The distance to the site's neighbours and change in volume per atom of gold-doped crystals that contain sulfur

I ran PBEsol calculations in VASP 6.6.1 for 18 gold-doped crystals that contain sulfur, and the table below gives the distance to the site's neighbours and change in volume per atom that came out of them.

```
crystal     crystal structure                      defect  mean distance to neighbours (Å)  change in volume (%)
MgCd3Se2S2               P3m1  Au-doped, cell of 32 atoms                           2.5470                 -0.22
Mg2GaAgS4              Pmn2_1  Au-doped, cell of 32 atoms                           2.5084                 -0.22
Mg2ZnS3                 P-3m1  Au-doped, cell of 24 atoms                           2.6074                  1.89
MnCr2S4                spinel  Au-doped, cell of 28 atoms                           2.3881                  0.43
Cu2HgSnS4               I-42m  Au-doped, cell of 32 atoms                           2.4550                 -1.08
Co2NiS4                spinel  Au-doped, cell of 28 atoms                           2.3331                  3.14
Lu2MgS4                spinel  Au-doped, cell of 28 atoms                           2.4609                 -0.41
CdZnS2                    R3m  Au-doped, cell of 28 atoms                           2.4697                  0.68
CdS                  wurtzite  Au-doped, cell of 36 atoms                           2.4748                 -0.82
Zn6TeSeS4                P3m1  Au-doped, cell of 36 atoms                           2.5473                  0.33
CuAgS                    Cmcm  Au-doped, cell of 24 atoms                           2.3459                  0.38
ZnCd3SeS3                Ima2  Au-doped, cell of 32 atoms                           2.4752                  0.64
Zn2Cd4Se5S               P3m1  Au-doped, cell of 36 atoms                           2.5745                  0.39
Mg3SeS2                  P3m1  Au-doped, cell of 24 atoms                           2.5032                 -0.27
Cd3HgS4                 P-43m  Au-doped, cell of 32 atoms                           2.4451                 -0.88
Zn2CdSeS2                P3m1  Au-doped, cell of 24 atoms                           2.4854                  0.74
CdHgSeS                   R3m  Au-doped, cell of 28 atoms                           2.5156                 -0.94
Zn5SeS4                    Cm  Au-doped, cell of 30 atoms                           2.4381                  0.56
```

The largest distance to the site's neighbours belongs to Au-doped Mg2ZnS3 and the smallest distance to the site's neighbours belongs to Au-doped Co2NiS4, with values of 2.6074 Å and 2.3331 Å. As far as this table goes, the distance to the site's neighbours shows no clear dependence on the change in volume per atom.